**Chromium-doped crystals that contain nitrogen: calculated distance to the site's neighbours and change in volume per atom**

Listed below are 13 chromium-doped crystals that contain nitrogen with their distance to the site's neighbours and change in volume per atom, all calculated with PET-OMat-S using UPET.

| crystal | crystal structure | defect | mean distance to neighbours (Å) | change in volume (%) |
|---|---|---|---|---|
| WMoN2 | P3m1 | Cr-doped, cell of 32 atoms | 2.13 | −1.4 |
| MoN | P6_3/mmc | Cr-doped, cell of 32 atoms | 2.12 | −1.2 |
| HfWN2 | P-6m2 | Cr-doped, cell of 36 atoms | 2.16 | −1.2 |
| InN | wurtzite | Cr-doped, cell of 48 atoms | 1.91 | −1.1 |
| W3Mo2N5 | Cm | Cr-doped, cell of 30 atoms | 2.21 | −1.1 |
| Ti6CN5 | Cmmm | Cr-doped, cell of 24 atoms | 2.11 | −0.9 |
| TiN | rock salt | Cr-doped, cell of 32 atoms | 2.10 | −0.7 |
| VFeN2 | P-4m2 | Cr-doped, cell of 32 atoms | 1.87 | −0.5 |
| NbVN2 | Pmm2 | Cr-doped, cell of 32 atoms | 2.12 | −0.4 |
| Ge2SiN4 | R3m | Cr-doped, cell of 28 atoms | 1.86 | 0.1 |
| Si2GeN4 | Cc | Cr-doped, cell of 28 atoms | 1.84 | 0.1 |
| Si2SnN4 | Pm | Cr-doped, cell of 28 atoms | 1.82 | 1.7 |
| Si3N4 | P6_3/m | Cr-doped, cell of 28 atoms | 1.84 | 1.7 |

- The values of distance to the site's neighbours span from 2.21 Å for Cr-doped W3Mo2N5 down to 1.82 Å for Cr-doped Si2SnN4.
- In general, the distance to the site's neighbours is smaller where the change in volume per atom is larger.
- Cr-doped NbVN2 and Cr-doped InN are one exception to this tendency: Cr-doped NbVN2 has the larger change in volume per atom (−0.4 % against −1.1 %), yet its distance to the site's neighbours is larger (2.12 Å against 1.91 Å).
- Averaged over the 4 crystals that contain silicon, the distance to the site's neighbours is 1.84 Å. The remaining crystals average 2.08 Å.